Films with (100) faces that contain boron and their mean nearest-neighbour distance, surface energy and work function

For 11 films with (100) faces that contain boron we calculated the mean nearest-neighbour distance, surface energy and work function with PBEsol in GPAW 26.7.0, and the table collects those values.

```
crystal,crystal structure,film,mean nearest-neighbour distance (Å),surface energy (J/m²),work function (eV)
CoB(100),Pnma,5.1 Å,1.902,3.5,4.431
V3B4(100),Immm,5.9 Å,1.930,4.2,4.675
AlFe2B2(100),Cmmm,7.2 Å,1.981,3.3,4.934
AlBP2(100),C2/m,5.9 Å,2.000,0.7,4.862
V3B2(100),P4/mbm,8.5 Å,2.028,4.3,4.213
CoW2B2(100),Immm,9.5 Å,2.048,4.2,4.833
ScTaB2(100),Pmn2_1,9.4 Å,2.070,2.9,3.662
Al2BAsP2(100),I-4m2,7.3 Å,2.185,0.8,4.895
CaGeBP(100),P4/nmm,10.0 Å,2.195,0.7,3.749
ScBSe3(100),I-4m2,5.4 Å,2.226,0.8,4.828
AlInBAs3(100),Imm2,5.7 Å,2.311,0.7,4.654
```

Work function and mean nearest-neighbour distance don't seem to be connected in any clear way for these crystals. Among these crystals, AlFe2B2(100) has the largest work function, 4.934 eV, while ScTaB2(100) has the smallest, 3.662 eV. Averaged over the 4 crystals that contain aluminium, the work function is 4.836 eV, while the others come to 4.342 eV.